The band gap, surface energy and electron affinity of 11 films that contain oxygen were computed with PBEsol in CP2K. The table collects the results.

```
crystal          crystal structure    film  band gap (eV)  surface energy (J/m²)  electron affinity (eV)
LaTaO4(001)                 P2_1/c   3.8 Å          4.222                  0.840                     1.7
TaAlO4(001)                   C2/m   6.1 Å          4.390                  0.914                     2.6
Ba2PbO4(001)                I4/mmm  19.9 Å          1.369                  0.606                     2.7
BaSrZrTiO6(100)                I-4  11.4 Å          2.820                  1.167                     3.4
ZrHfO4(010)                     Pc   5.2 Å          3.865                  1.396                     3.6
Ba2LiReO6(110)               Fm-3m  11.4 Å          1.793                  0.668                     3.8
SiO2(001)                 P4_32_12   7.0 Å          3.449                  2.068                     4.6
LiInO2(001)               I4_1/amd   4.6 Å          0.664                  0.848                     4.7
NbPO5(100)                  P4/nmm  16.1 Å          2.294                  1.228                     5.4
SnSiO4(010)                   Cmmm   6.4 Å          1.587                  1.013                     6.2
GeSnO4(010)                   Cmmm  13.3 Å          0.605                  1.075                     7.1
```

The band gap is largest for TaAlO4(001) and smallest for GeSnO4(010). In general, a larger electron affinity goes with a smaller band gap, with some exceptions. SiO2(001) and Ba2PbO4(001) go against this tendency. The electron affinity of SiO2(001) is larger (4.6 eV against 2.7 eV), yet its band gap is larger (3.449 eV against 1.369 eV).